# Crystals of four elements: calculated densities

This table gives the densities of 7 crystals of four elements, as obtained from MACE-MPA-0+D3(BJ) calculations carried out in MACE. The mean atomic mass is given for reference. It depends only on the formula and was not computed.

```
crystal      structure  density (g/cm³)  mean atomic mass (u)
Zr2TiSi3O12         P2             2.96                    28
ZrTiN2Cl2         Pmm2             3.59                    40
La2Si3N4O3     P-42_1m             5.03                    39
AlGa5Sb4As2         C2             5.27                    84
CaTaNbO6         F-43m             5.46                    46
Zn3CdSn2O6        Pmm2             5.58                    53
InSb2Se4Br        C2/m             5.69                    94
```

The highest density in the table belongs to InSb2Se4Br, with 5.69 g/cm³, and the lowest density to Zr2TiSi3O12, with 2.96 g/cm³. In most cases, a higher mean atomic mass goes together with a higher density. The trend does not hold for ZrTiN2Cl2 and La2Si3N4O3. Although ZrTiN2Cl2 has the higher mean atomic mass of the two (40 u against 39 u), its density is lower than that of La2Si3N4O3 (3.59 g/cm³ against 5.03 g/cm³). Its heavier atoms would make ZrTiN2Cl2 denser, but its volume per atom of 18.335 Å³, against 12.820 Å³ for La2Si3N4O3, more than offsets this. Density is mean atomic mass divided by volume per atom, which explains the result completely.

These calculations say nothing about whether each crystal can be made. Some of them exist only on paper so far.